Point defects in crystals that contain boron: distance to the site's neighbours and maximum gap near the Fermi level

We ran GFN1-xTB calculations in tblite on 14 point defects in crystals that contain boron, and what you see in the table are the resulting distance to the site's neighbours and maximum gap near the Fermi level.

| crystal | crystal structure | defect | mean distance to neighbours (Å) | max. gap near the Fermi level (eV) |
|---|---|---|---|---|
| B3AsN2 | Cm | Be-doped, cell of 36 atoms | 1.6168 | 0.99 |
| GaB5As6 | Cm | Si-doped, cell of 36 atoms | 2.0066 | 0.67 |
| B3As2P | Imm2 | Ge-doped, cell of 30 atoms | 2.0623 | 1.37 |
| GaB4P2N3 | R3m | Zn-doped, cell of 40 atoms | 2.0098 | 0.82 |
| B5As2P3 | Imm2 | 16.7% S | 2.0612 | 1.28 |
| B6AsP5 | Cm | 10% Si | 1.9847 | 1.74 |
| BAs | zinc blende | 12.5% Te | 2.2026 | 1.50 |
| BP | I-4m2 | Si-doped, +1.6% biaxial strain in the (001) plane, cell of 32 atoms | 1.9891 | 1.82 |
| B6PN5 | P31m | 25% C | 1.6161 | 5.78 |
| B3AsP2 | Pmm2 | Ge-doped, cell of 24 atoms | 2.3476 | 0.34 |
| GaB4P5 | Cm | Te-doped, cell of 30 atoms | 2.3042 | 0.65 |
| B2PN | R3m | C-doped, cell of 28 atoms | 1.6232 | 2.07 |
| B3PN2 | Cmc2_1 | 5.56% Si | 1.8514 | 1.95 |
| BN | wurtzite | C-doped, cell of 36 atoms | 1.5797 | 9.39 |

The distance to the site's neighbours spans from 1.5797 Å for C-doped BN up to 2.3476 Å for Ge-doped B3AsP2. If you sort by distance to the site's neighbours, the maximum gap near the Fermi level mostly goes down, so a larger distance to the site's neighbours tends to come with a smaller maximum gap near the Fermi level. If you compare BAs with 12.5% Te with Si-doped GaB5As6, it goes against the trend. BAs with 12.5% Te has the larger distance to the site's neighbours (2.2026 Å against 2.0066 Å), and still its maximum gap near the Fermi level (1.50 eV) is larger than that of Si-doped GaB5As6 (0.67 eV).